The following table gives calculated values for the maximum atomic spin moments of 8 crystals of space group P4/mmm that contain oxygen. The calculations were carried out in the unnamed plane-wave code with r2SCAN. All structures had been relaxed beforehand, using PBE. The mean atomic mass given in the table is not a result of the calculations. It follows directly from the chemical formula.

| crystal | mean atomic mass (u) | max. spin moment of an atom (μB) |
|---|---|---|
| Ca4Mn2Al2O11 | 26.32 | 2.37 |
| Ca4Sc2Mn2O11 | 28.22 | 2.38 |
| Ca4Mn2Ga2O11 | 30.82 | 2.38 |
| Ca4Mn2In2O11 | 35.57 | 2.38 |
| KLaCr2O6 | 37.80 | 1.69 |
| Sr2ZrMnO6 | 41.74 | 2.51 |
| La2MnAlO6 | 45.57 | 3.30 |
| BaHfFe2O6 | 52.35 | 3.19 |

Among these crystals, the maximum atomic spin moment is largest for La2MnAlO6 and smallest for KLaCr2O6, with values of 3.30 μB and 1.69 μB respectively. Broadly speaking, the maximum atomic spin moment increases with the mean atomic mass in this set, so that a higher mean atomic mass generally means a larger maximum atomic spin moment. The tendency does not hold for every pair. Compare KLaCr2O6 and Ca4Sc2Mn2O11: KLaCr2O6 has the higher mean atomic mass (37.80 u against 28.22 u), while its maximum atomic spin moment is smaller (1.69 μB against 2.38 μB).